Computed density of states near the Fermi level, lattice parameter c and bulk modulus across crystals of space group P4mm that contain nickel

The calculations used r2SCAN in the unnamed code and cover 8 crystals of space group P4mm that contain nickel. For each, the table gives the density of states near the Fermi level, lattice parameter c and bulk modulus.

```
crystal    DOS within 0.2 eV of the Fermi level (states/eV per atom)   c (Å)  bulk modulus (GPa)
Al3CoNiPt                                                       0.44  9.2468               193.6
TaAlNiRu                                                        0.89  6.0173               206.8
TaAlCoNi                                                        0.59  6.6233               209.6
Al3NiPtIr                                                       0.29  9.1590               208.7
Al3NiPtRh                                                       0.35  9.1190               197.0
Al3CoNiRu                                                       0.35  8.5089               194.1
TaAlNiCu                                                        0.67  6.5512               182.2
TaAlNiIr                                                        0.53  6.7412               233.0
```

The lattice parameter c does not follow the bulk modulus in any clear way here.